**Selected crystals that contain scandium and their calculated bulk modulus, mean nearest-neighbour distance and elastic constant C44**

For 11 crystals that contain scandium, the bulk modulus, mean nearest-neighbour distance and elastic constant C44 given here were obtained from calculations with PET-OMat-S, performed in UPET.

```
crystal                bulk modulus (GPa)  mean nearest-neighbour distance (Å)  C44 (GPa)
Sc5In2N7 (I4/mmm)                  181.65                                2.253        131
LiScTa (P6_3/mmc)                   68.43                                2.731         23
ScNiSb (half-Heusler)              104.12                                2.643         67
Y2Sc2InN5 (R-3m)                   168.80                                2.338         97
LaScH4 (R-3m)                       68.87                                2.150         35
Sc2GaN3 (P-3m1)                    197.19                                2.211         73
ScHfMn4 (F-43m)                    133.33                                2.597         12
ScAl2N3 (I-4m2)                    168.05                                1.955         87
ScInNi2 (Heusler)                  121.51                                2.715         71
ScAlSb2 (P3m1)                      42.39                                2.738          5
ScTaMo4 (F-43m)                    196.53                                2.805         65
```

The bulk modulus ranges from 42.39 GPa for ScAlSb2 to 197.19 GPa for Sc2GaN3. The bulk modulus and the elastic constant C44 vary largely in the same direction: a higher bulk modulus usually coincides with a higher elastic constant C44. ScTaMo4 and ScAl2N3 do not follow the tendency. The bulk modulus is 196.53 GPa for ScTaMo4 and 168.05 GPa for ScAl2N3, so higher for ScTaMo4, while the elastic constant C44 of ScTaMo4 (65 GPa) is lower than that of ScAl2N3 (87 GPa). A further exception is found for Sc2GaN3 and Sc5In2N7: Sc2GaN3 has the higher bulk modulus of the two (197.19 GPa against 181.65 GPa), yet its elastic constant C44 of 73 GPa is lower than that of Sc5In2N7 (131 GPa). A comparison of averages gives a mean bulk modulus of 178.92 GPa for the 4 crystals that contain nitrogen, against 105.03 GPa for all other entries.